The table below lists the maximum zone-centre phonon frequency without LO shift, Debye temperature and elastic constant C13 of 8 crystals that contain thallium, all of which I calculated with PET-OMat-S in UPET.

| crystal | structure | max. phonon at Γ, no LO shift (cm⁻¹) | elastic Debye temperature (K) | C13 (GPa) |
|---|---|---|---|---|
| LaTlSe2 | R-3m | 146.88 | 176.50 | 23.7 |
| GaTlBi2 | P3m1 | 153.08 | 130.30 | 17.6 |
| GaTlSeS | P4/mmm | 179.56 | 162.77 | 33.3 |
| Tl3Ru | P4_2/mnm | 192.62 | 188.29 | 50.6 |
| TlMo6Te8 | R-3 | 266.64 | 191.42 | 14.4 |
| Ga2TlP3 | I-4m2 | 336.39 | 304.74 | 46.2 |
| AlTlAg2S4 | I-4 | 400.72 | 209.59 | 46.7 |
| ScTl3C3 | P6_3/mmc | 511.09 | 253.18 | 44.5 |

I found the highest Debye temperature for Ga2TlP3, at 304.74 K, while the lowest belongs to GaTlBi2, at 130.30 K. When I compared the Debye temperature with the maximum zone-centre phonon frequency without LO shift, a higher Debye temperature was most of the time linked to a higher maximum zone-centre phonon frequency without LO shift. I noticed at least one case that does not fit. With 176.50 K, the Debye temperature of LaTlSe2 is higher than the 130.30 K of GaTlBi2, but the maximum zone-centre phonon frequency without LO shift of LaTlSe2 is lower, at 146.88 cm⁻¹ against 153.08 cm⁻¹.